The table below lists the static permittivity, electronic permittivity, bulk modulus and Debye temperature of 19 crystals of space group Cmcm, which I calculated with PBEsol in VASP.

```
crystal	static relative permittivity	electronic relative permittivity	bulk modulus (GPa)	elastic Debye temperature (K)
SnSbClO2	44	6.73	61	285
TlCl	23	5.34	21	109
BaSr2O3	18	4.28	85	342
ScVO4	14	4.51	87	520
Na2SnO3	13	3.26	60	353
MgHf2O5	12	3.78	161	426
Li2SeO4	11	2.95	54	410
VGaO4	11	4.44	103	530
CdSO4	10	3.18	60	354
VInO4	9	4.14	82	415
MgZnHF3	9	2.61	88	481
RbAg2I3	9	4.34	13	108
CsKCl2	9	2.54	16	139
MgTeO4	8	3.61	56	376
CsAg2I3	8	4.32	11	100
Li4SnO4	7	3.36	78	510
BaSO4	7	2.62	49	275
Li4SiO4	7	2.78	95	758
CsNaCl2	7	2.65	19	188
```

- At one end of the range in Debye temperature stands Li4SiO4 with 758 K, at the other CsAg2I3 with 100 K.
- If I compare two crystals from the table, the one with the higher bulk modulus more often than not has the higher Debye temperature.
- Not every pair fits. For SnSbClO2 and Li2SeO4 the bulk modulus is 61 GPa and 54 GPa, the Debye temperature 285 K and 410 K, so SnSbClO2 has the lower Debye temperature in spite of its higher bulk modulus.